Table of ionisation energy, minimum direct gap and mean nearest-neighbour distance for films that contain selenium

The table below lists the ionisation energy, minimum direct gap and mean nearest-neighbour distance of 6 films that contain selenium, calculated with SCAN in VASP 6.6.1.

| crystal | crystal structure | film | ionisation energy (eV) | minimum direct gap (eV) | mean nearest-neighbour distance (Å) |
|---|---|---|---|---|---|
| SnSe(001) | rock salt | 15.0 Å | 4.024 | 0.222 | 2.841 |
| Sn2PbSe3(001) | – | 9 Å, Sn at the surface | 4.323 | 0.367 | 2.935 |
| PbSe(001) | – | 9 Å, Pb at the surface | 4.529 | 0.875 | 2.983 |
| Ge2TeSe(11-20) | R3m | 8.2 Å | 4.955 | 0.955 | 2.635 |
| Mg2PbSe3(001) | – | 9 Å, Mg at the surface | 5.192 | 1.170 | 2.843 |
| Ge2PbSe3(001) | – | 9 Å, Ge at the surface | 5.362 | 0.725 | 2.827 |

- With 1.170 eV, the minimum direct gap of Mg2PbSe3(001) is the largest in this table. The minimum direct gap of SnSe(001), 0.222 eV, is the smallest.
- As a tendency, a crystal with a larger minimum direct gap also has a higher ionisation energy.
- One exception is Ge2TeSe(11-20), whose minimum direct gap of 0.955 eV is larger than the 0.725 eV of Ge2PbSe3(001), whilst its ionisation energy, 4.955 eV, is lower than 5.362 eV.